Using MACE at the MACE-MPA-0 level, the Debye temperature and longitudinal speed of sound were worked out for 14 crystals that contain sodium, as the table shows.

```json
[
  {"crystal": "Cs2NaCuO2", "structure": "C2/m", "elastic Debye temperature (K)": 135.08, "longitudinal speed of sound (km/s)": 2.53},
  {"crystal": "CsNa2Bi", "structure": "Heusler", "elastic Debye temperature (K)": 151.03, "longitudinal speed of sound (km/s)": 2.74},
  {"crystal": "Na3LiCl4", "structure": "P-43m", "elastic Debye temperature (K)": 175.98, "longitudinal speed of sound (km/s)": 3.92},
  {"crystal": "NaAgGeS3", "structure": "P2_1", "elastic Debye temperature (K)": 196.18, "longitudinal speed of sound (km/s)": 3.77},
  {"crystal": "Na10In2Se3S5", "structure": "P1", "elastic Debye temperature (K)": 215.20, "longitudinal speed of sound (km/s)": 3.60},
  {"crystal": "RbNaO2", "structure": "Pmmn", "elastic Debye temperature (K)": 255.47, "longitudinal speed of sound (km/s)": 3.94},
  {"crystal": "Na4ZnAsP", "structure": "R3m", "elastic Debye temperature (K)": 261.96, "longitudinal speed of sound (km/s)": 4.37},
  {"crystal": "NaFeSn2O6", "structure": "C2/c", "elastic Debye temperature (K)": 325.49, "longitudinal speed of sound (km/s)": 4.74},
  {"crystal": "Na2VBiO6", "structure": "R3", "elastic Debye temperature (K)": 336.30, "longitudinal speed of sound (km/s)": 4.78},
  {"crystal": "BaNaCePO6", "structure": "F-43m", "elastic Debye temperature (K)": 406.41, "longitudinal speed of sound (km/s)": 5.95},
  {"crystal": "Na2Li2TaNb3O12", "structure": "R3", "elastic Debye temperature (K)": 450.41, "longitudinal speed of sound (km/s)": 5.61},
  {"crystal": "NaGaSiGeO6", "structure": "C2", "elastic Debye temperature (K)": 526.02, "longitudinal speed of sound (km/s)": 6.42},
  {"crystal": "NaLiMn2O4", "structure": "P2/m", "elastic Debye temperature (K)": 582.72, "longitudinal speed of sound (km/s)": 6.81},
  {"crystal": "Na2AlInSi4O12", "structure": "C2", "elastic Debye temperature (K)": 611.09, "longitudinal speed of sound (km/s)": 7.23}
]
```

Crystals with a higher longitudinal speed of sound mostly had a higher Debye temperature as well. One exception was Na3LiCl4 compared with Na10In2Se3S5. Its longitudinal speed of sound was higher, at 3.92 km/s versus 3.60 km/s, but its Debye temperature, at 175.98 K, was lower than the 215.20 K of Na10In2Se3S5. At one end of the range was Na2AlInSi4O12, with a Debye temperature of 611.09 K. At the other was Cs2NaCuO2, with 135.08 K.